For 11 crystals that contain indium we give the Young's modulus, elastic constant C13, formation energy and elastic constant C12. All values were computed with PBE+D3(BJ) using CP2K.

| crystal | Young's modulus (GPa) | C13 (GPa) | formation energy (eV/atom) | C12 (GPa) |
|---|---|---|---|---|
| Al2GaInO6 (R3) | 272 | 98.5 | -2.36 | 153.3 |
| InBSbN (P3m1) | 117 | 33.6 | 0.14 | 66.1 |
| InP (wurtzite) | 79 | 35.4 | -0.20 | 48.0 |
| In3AsP2 (P3m1) | 75 | 34.8 | -0.21 | 41.8 |
| AlInB2Sb4 (P-4m2) | 89 | 47.6 | 0.38 | 38.3 |
| InAlSb2 (I-42d) | 64 | 36.8 | -0.08 | 36.6 |
| AlInBi2 (P3m1) | 46 | 21.2 | 0.13 | 29.9 |
| GaIn2Sb3 (P3m1) | 57 | 24.2 | -0.07 | 28.6 |
| AlIn2As3 (I-4m2) | 77 | 46.1 | -0.25 | 26.2 |
| GaInS2 (R3m) | 52 | 12.2 | -0.68 | 26.1 |
| GaInSe2 (P6_3mc) | 47 | 10.4 | -0.51 | 21.7 |

On the whole, the Young's modulus is higher where the elastic constant C12 is higher. Compare InAlSb2 with AlIn2As3: the elastic constant C12 is 36.6 GPa and 26.2 GPa respectively, so InAlSb2 has the higher elastic constant C12, yet its Young's modulus is lower (64 GPa against 77 GPa).

AlInBi2 and GaInS2 are a further exception. AlInBi2 has the higher elastic constant C12 (29.9 GPa against 26.1 GPa), yet its Young's modulus of 46 GPa is lower than that of GaInS2, which is 52 GPa. The extremes of elastic constant C12 are Al2GaInO6 with 153.3 GPa and GaInSe2 with 21.7 GPa.